**Computed distance to the site's neighbours and maximum atomic spin moment across a set of point defects in crystals that contain gallium**

For each of 6 point defects in crystals that contain gallium, the following table gives the distance to the site's neighbours and maximum atomic spin moment as calculated with PBEsol in GPAW.

```
crystal,crystal structure,defect,mean distance to neighbours (Å),max. spin moment of an atom (μB)
Ga3Fe,P4_2/mnm,12.5% Mn,2.45,0.79
AlGaCl6,–,"Pb-doped, sheet, cell of 32 atoms",2.68,0.19
LiGaSe2,P-4m2,"Co-doped, cell of 32 atoms",2.36,1.66
Al2GaInSe6,P1,16.7% Ti,2.45,0.64
GaAlAs2,P3m1,"Ti-doped, cell of 36 atoms",2.48,0.61
GaSe,–,"5.56% Hg, sheet",2.61,0.06
```

Moving to entries with a larger maximum atomic spin moment, one usually finds that the distance to the site's neighbours is smaller. This does not hold for Pb-doped AlGaCl6 compared with GaSe with 5.56% Hg. With a larger maximum atomic spin moment, 0.19 μB versus 0.06 μB, Pb-doped AlGaCl6 nonetheless has a larger distance to the site's neighbours, 2.68 Å versus 2.61 Å.